This table lists 12 crystals of two elements with their minimum optical phonon frequency and mean nearest-neighbour distance. All values were calculated with PBE in VASP 6.6.1.

| crystal | min. optical phonon at Γ (cm⁻¹) | mean nearest-neighbour distance (Å) |
|---|---|---|
| CrN (WC type) | 561.0 | 2.02 |
| V2C (CdI2 type) | 217.2 | 2.02 |
| CoB (Cmcm) | 190.8 | 1.96 |
| TiCo3 (Cu3Au type) | 176.3 | 2.55 |
| NbRh3 (Cu3Au type) | 143.8 | 2.75 |
| NbO2 (P4_2/mnm) | 111.9 | 2.05 |
| Lu2O3 (P-3m1) | 100.8 | 2.22 |
| K2Te (antifluorite) | 99.0 | 3.57 |
| GeSe (R3m) | 97.4 | 2.67 |
| LaIn3 (Cu3Au type) | 69.5 | 3.39 |
| SrAu2 (P6/mmm) | 48.1 | 2.98 |
| HgSe (P3_221) | 25.0 | 2.53 |

On the whole, mean nearest-neighbour distance and minimum optical phonon frequency move in opposite directions: where the mean nearest-neighbour distance is larger, the minimum optical phonon frequency tends to be lower. Not every pair follows this. K2Te has a larger mean nearest-neighbour distance than HgSe, 3.57 Å against 2.53 Å, yet its minimum optical phonon frequency is higher: 99.0 cm⁻¹ against 25.0 cm⁻¹. Likewise, TiCo3 has a larger mean nearest-neighbour distance than NbO2 (2.55 Å and 2.05 Å, respectively), while its minimum optical phonon frequency is higher than that of NbO2 (176.3 cm⁻¹ against 111.9 cm⁻¹). A close match in mean nearest-neighbour distance does not mean a close match in minimum optical phonon frequency. CrN has 2.02 Å and NbO2 2.05 Å, yet the minimum optical phonon frequency is 561.0 cm⁻¹ for the one and 111.9 cm⁻¹ for the other. The largest mean nearest-neighbour distance in the table belongs to K2Te, at 3.57 Å, and the smallest to CoB, at 1.96 Å.